Volume per atom, band gap and density across crystals of space group R-3m that contain nitrogen

Table of volume per atom, band gap and density for 14 crystals of space group R-3m that contain nitrogen. The calculations were done in GPAW with LDA. The mean atomic mass doesn't depend on the calculations at all. It follows from the formula. Usually LDA underestimates volumes slightly compared with measurement, and densities are slightly high as a result.

```
crystal	volume per atom (Å³)	band gap (eV)	mean atomic mass (u)	density (g/cm³)
Hf2CN	11.59	0.00	96	13.71
Sr2IN	25.23	1.79	79	5.20
SrHfN2	13.67	0.15	74	8.93
Mo2N	11.48	0.00	69	9.92
NaTaN2	11.42	1.25	58	8.43
ZnSnN2	10.75	0.73	53	8.19
YGaN2	11.50	1.43	47	6.74
Ge5SnN8	10.29	1.51	42	6.85
ZrTiN2	10.30	0.00	42	6.74
Ca2N	22.33	0.00	31	2.33
GaAlN2	8.74	2.27	31	5.93
ScAlN2	9.49	0.61	25	4.37
Li7Cu2N3	10.35	0.00	18	2.91
Li4NCl	11.94	1.62	13	1.79
```

Band gap and density look unrelated in this set, at least as far as we can tell from the table.